## Computed values for crystals of space group I4/mmm that contain aluminium: Fermi velocity and density of states near the Fermi level

Calculations with PBE, performed in CP2K 2026.2, provide the Fermi velocity and density of states near the Fermi level of 14 crystals of space group I4/mmm that contain aluminium, which are shown in the table.

| crystal | mean Fermi velocity (×10⁵ m/s) | DOS within 0.2 eV of the Fermi level (states/eV per atom) |
|---|---|---|
| TaAl2Ni | 2.6 | 0.876 |
| Cr2Al | 2.6 | 0.896 |
| TaAl2Cu | 2.8 | 1.097 |
| TaAl2Ag | 3.1 | 0.679 |
| Al3Mo | 3.2 | 0.757 |
| TiTaAl2 | 3.9 | 0.628 |
| AlRe2 | 4.7 | 0.464 |
| HfAl3 | 6.6 | 0.315 |
| Al3Ni | 6.8 | 0.506 |
| Al2Ni | 8.0 | 0.263 |
| Al2Pt | 9.6 | 0.241 |
| LiAl3 | 11.2 | 0.322 |
| Al3Cu | 12.8 | 0.338 |
| Al3Ag | 13.7 | 0.322 |

If the table is divided into the 4 crystals that contain tantalum and the others, the mean Fermi velocity of the two groups is 3.1 ×10⁵ m/s and 7.9 ×10⁵ m/s respectively. The Fermi velocity and the density of states near the Fermi level tend to move in opposite directions: most crystals with a higher Fermi velocity have a lower density of states near the Fermi level.

A case that does not fit is that of Al3Cu and HfAl3. The Fermi velocity is 12.8 ×10⁵ m/s for Al3Cu and 6.6 ×10⁵ m/s for HfAl3, and the density of states near the Fermi level is 0.338 states/eV per atom and 0.315 states/eV per atom, so the crystal with the higher Fermi velocity here has the higher density of states near the Fermi level. The same kind of departure appears when Al3Ag is compared with Al2Pt. At 13.7 ×10⁵ m/s, the Fermi velocity of Al3Ag is higher than that of Al2Pt, which is 9.6 ×10⁵ m/s, but the density of states near the Fermi level of Al3Ag, at 0.322 states/eV per atom, is higher than the value of 0.241 states/eV per atom for Al2Pt.